Calculated electron affinity and band gap for sheets that contain sulfur

The table below lists the electron affinity and band gap of 8 sheets that contain sulfur, all calculated with PBE in PySCF. The crystal structures were relaxed beforehand with PBE+D3(BJ).

| crystal | form | electron affinity (eV) | band gap (eV) |
|---|---|---|---|
| PtS2 | 2 layers | 4.5 | 0.82 |
| In2SeS | 4 layers | 4.8 | 0.84 |
| Au2WS4 | single layer | 3.7 | 1.21 |
| HfS2 | 3 layers | 5.3 | 1.23 |
| WS2 | turned 180°, S over W | 3.9 | 1.36 |
| SnS2 | single layer | 5.5 | 1.56 |
| MoS2 | single layer | 4.1 | 1.80 |
| WMoS4 | single layer | 4.0 | 1.81 |

The electron affinity is largest for SnS2, at 5.5 eV, and smallest for Au2WS4, at 3.7 eV. Comparing the electron affinity with the band gap row by row, no consistent pattern shows up. Taking only the 3 crystals that contain tungsten, the average electron affinity is 3.9 eV, compared with 4.8 eV for those that do not.